Using GPAW and the PBEsol method, we computed the minimum direct gaps for 10 crystals of space group P-1 that contain oxygen, and the table gathers them in one place. The mean atomic mass in the table is not a result of the calculations. It follows directly from the chemical formula.

| crystal | minimum direct gap (eV) | mean atomic mass (u) |
|---|---|---|
| VCdAsO6 | 1.48 | 37 |
| Ca2MgBi2H4O10 | 1.55 | 36 |
| TiSiSn2O8 | 2.03 | 37 |
| TiGeSn2O8 | 2.15 | 40 |
| Ca2MgSb2H4O10 | 2.81 | 27 |
| NaAs3H2O9 | 2.85 | 26 |
| Ca2MgAs2H4O10 | 4.09 | 22 |
| Ba3Ge2B6O16 | 4.44 | 33 |
| Al2SiO5 | 5.69 | 20 |
| Ca2MgP2H4O10 | 5.70 | 17 |

The minimum direct gap ranges from 1.48 eV for VCdAsO6 up to 5.70 eV for Ca2MgP2H4O10. As a rule of thumb, the minimum direct gap runs against the mean atomic mass here. A crystal whose mean atomic mass is higher mostly has a minimum direct gap that is smaller. Compare TiGeSn2O8 and Ca2MgBi2H4O10: the mean atomic mass is higher for TiGeSn2O8 (40 u, against 36 u), while the minimum direct gap is larger (2.15 eV, against 1.55 eV). Along Ca2MgP2H4O10 5.70 eV, Ca2MgAs2H4O10 4.09 eV, Ca2MgSb2H4O10 2.81 eV, Ca2MgBi2H4O10 1.55 eV, which differ only in one element taken from successive rows of the same group, the minimum direct gap decreases throughout.